The table lists defect formation energy and maximum shift of a host atom for 9 point defects in crystals that contain nitrogen, calculated with PBEsol in Quantum ESPRESSO.

\begin{tabular}{lrrrr}
\hline
crystal & crystal structure & defect & defect formation energy (eV) & max. shift of a host atom (Å) \\
\hline
GaInN2 & P3m1 & Ga interstitial, cell of 37 atoms & 5.33 & 0.222 \\
Hf4N3 & R3m & Hf vacancy (site 1 of 4), cell of 27 atoms & 3.47 & 0.098 \\
Ti4CN3 & P-3m1 & N vacancy (site 2 of 2), cell of 31 atoms & 3.44 & 0.084 \\
B3PN2 & P3m1 & P vacancy, cell of 23 atoms & 1.95 & 0.235 \\
Ca2BrN & R-3m & Br interstitial, +2.25\% biaxial strain in the (0001) plane, cell of 29 atoms & 2.24 & 0.503 \\
AlN & wurtzite & Li interstitial, cell of 37 atoms & 3.84 & 0.129 \\
ZrTi4N5 & R-3m & B interstitial, cell of 41 atoms & 4.70 & 0.449 \\
ScInN2 & Pmm2 & Sc-on-In antisite (site 1 of 3), cell of 24 atoms & -4.65 & 0.083 \\
Ti5C2N3 & C2/m & Ti vacancy (site 1 of 3), cell of 29 atoms & 5.41 & 0.087 \\
\hline
\end{tabular}

In this set, the defect formation energy does not follow the maximum shift of a host atom in any clear way.

The defects carry no charge, and atoms added or removed are taken from or given to the pure elements.